I've put the elastic constant C44, transverse speed of sound and maximum zone-centre phonon frequency without LO shift of 16 crystals of space group P6_3mc into the table below. The figures come from MACE-MPA-0 calculations run in MACE.

```
crystal     C44 (GPa)  transverse speed of sound (km/s)  max. phonon at Γ, no LO shift (cm⁻¹)
TiAlWC            135                              3.78                                 621.2
TaCrAlC           126                              3.66                                 550.8
Ti2Cr2AlN3        122                              4.48                                 515.1
NbAlWC            120                              3.20                                 511.2
TiMoSiC           108                              4.00                                 546.2
ZrAlWC             98                              3.09                                 469.6
MoSiC2             73                              4.10                                 659.2
VGaC2              54                              3.52                                 651.4
LuPdGe             44                              1.95                                 198.2
NdAuPb             41                              1.72                                 125.9
Li6MgO4            36                              3.84                                 677.5
BaIn2SbP           23                              1.92                                 196.9
MgZnSe2            17                              2.25                                 313.9
MgIn2SbP           14                              1.70                                 206.0
MgHgTe2            11                              1.55                                 244.3
HfSiC2             11                              1.93                                 623.1
```

There is a general tendency for the transverse speed of sound to be higher where the maximum zone-centre phonon frequency without LO shift is higher. Take VGaC2 and Ti2Cr2AlN3, which do not fit: the maximum zone-centre phonon frequency without LO shift of VGaC2 is higher (651.4 cm⁻¹, against 515.1 cm⁻¹ for Ti2Cr2AlN3), whilst its transverse speed of sound is lower (3.52 km/s, against 4.48 km/s).

There's a further case with HfSiC2 and NbAlWC. Of the two, HfSiC2 has the higher maximum zone-centre phonon frequency without LO shift, 623.1 cm⁻¹ compared with 511.2 cm⁻¹, but its transverse speed of sound of 1.93 km/s is lower than the 3.20 km/s of NbAlWC. The 8 crystals that contain carbon have a mean maximum zone-centre phonon frequency without LO shift of 579.1 cm⁻¹, compared with 309.7 cm⁻¹ for the rest.